**Crystals that contain barium: calculated band gaps**

Calculated values of the band gaps are presented for 10 crystals that contain barium. The calculations were carried out with Quantum ESPRESSO 7.5 at the PBE+D3 level. The crystal structures had previously been relaxed with PBEsol. The column for mean atomic mass is taken from the formula and is not a result of the calculations.

```
crystal            structure  band gap (eV)  mean atomic mass (u)
Ba2CuTe3                 P-6          0.000                   120
BaCO3                    R32          4.392                    39
Ba2CuSe3                 P-6          0.000                    96
Ba3Sr2CdO6              Pmmm          0.937                    66
BaCO3               P6_3/mmc          3.998                    39
BaCO3                    R3m          4.613                    39
BaSnO3      cubic perovskite          0.823                    61
BaSeS                     Cc          0.989                    83
BaAl2In2                Imm2          0.000                    84
BaTeO3                P2_1/m          2.509                    63
```

Averaged over the 3 crystals that contain carbon, the band gap is 4.334 eV. For the other crystals the mean is 0.751 eV. A higher mean atomic mass is, for the most part, accompanied by a smaller band gap. BaSeS and BaSnO3 run counter to this tendency. The mean atomic mass of BaSeS (83 u) exceeds that of BaSnO3 (61 u), whereas the band gap of BaSeS (0.989 eV) is larger than that of BaSnO3 (0.823 eV).